# Crystals of space group P1 that contain sulfur: calculated lattice parameter b, density and lattice parameter a

The table below lists the lattice parameter b, density and lattice parameter a of 13 crystals of space group P1 that contain sulfur, calculated with Stillinger-Weber in LAMMPS. Whether each of these crystals can be made is not something this type of calculation can establish, and some exist only on paper.

```
crystal,b (Å),density (g/cm³),a (Å)
Hg4Te2SeS,7.621,8.11,7.62
ZnHg2SeS2,7.081,6.95,7.08
Cd5Hg3Te6SeS,8.913,6.65,6.36
ZnCd4HgSe5S,8.431,5.99,8.06
Zn3Cd8HgSe10S2,8.377,5.73,8.01
Zn3Cd3Te4SeS,8.611,5.62,7.45
Zn3CdHg2S6,6.893,5.60,6.50
Zn12Te10SeS,9.502,5.55,7.35
ZnCd2HgS4,7.745,5.45,7.78
Zn2CdHgS4,7.954,5.33,6.88
Cd12TeSeS10,8.344,5.04,7.99
ZnCd3SeS3,7.836,4.95,7.83
Zn10Te3SeS6,8.966,4.76,5.67
```

There is no obvious connection between the lattice parameter a and the lattice parameter b of these crystals. The lattice parameter a ranges from 5.67 Å for Zn10Te3SeS6 to 8.06 Å for ZnCd4HgSe5S.